For 14 point defects in crystals that contain boron, maximum gap near the Fermi level and change in volume per atom were calculated with r2SCAN+rVV10, using the unnamed code. The results are collected below.

| crystal | crystal structure | defect | max. gap near the Fermi level (eV) | change in volume (%) |
|---|---|---|---|---|
| Ga3B4P7 | I-4m2 | 16.7% Ge | 0.3 | −0.32 |
| AlInB2P4 | Amm2 | Sn-doped, cell of 32 atoms | 0.5 | 1.47 |
| B | R-3m | Mn-doped, cell of 48 atoms | 0.6 | 0.35 |
| BP | R3m | O-doped, cell of 50 atoms | 0.7 | −2.77 |
| AlB2PN2 | Cm | 8.33% O | 0.7 | −2.85 |
| AlBAs2 | P-4m2 | 12.5% Si | 0.9 | 2.30 |
| Mg3BN3 | P6_3/mmc | Ga-doped, cell of 56 atoms | 1.6 | 1.53 |
| CuBSe2 | I-42d | Cd-doped, cell of 40 atoms | 1.6 | 1.95 |
| BN | P-6m2 | 3.12% Au | 2.6 | 3.15 |
| SrSnB2O6 | R-3 | Bi-doped, cell of 40 atoms | 3.0 | 2.58 |
| GaBO3 | R-3c | Ge-doped, cell of 40 atoms | 3.2 | 3.21 |
| AlBN2 | Pmc2_1 | Cd-doped, cell of 32 atoms | 3.9 | 2.69 |
| AgBC4N4 | P-43m | Al-doped, cell of 40 atoms | 4.3 | 5.44 |
| AlBO3 | R-3c | Zn-doped, cell of 40 atoms | 6.8 | 2.04 |

The largest maximum gap near the Fermi level belongs to Zn-doped AlBO3 with 6.8 eV, the smallest maximum gap near the Fermi level to Ga3B4P7 with 16.7% Ge with 0.3 eV. Change in volume per atom and maximum gap near the Fermi level mostly change together, with larger changes in volume per atom going along with larger maximum gaps near the Fermi level. BN with 3.12% Au and Zn-doped AlBO3 go against this. BN with 3.12% Au has the larger change in volume per atom (3.15 % against 2.04 %), yet its maximum gap near the Fermi level, 2.6 eV, is smaller than that of Zn-doped AlBO3, 6.8 eV. Crystals that contain oxygen, 3 in number, average 4.3 eV in maximum gap near the Fermi level, compared with 1.6 eV for the rest.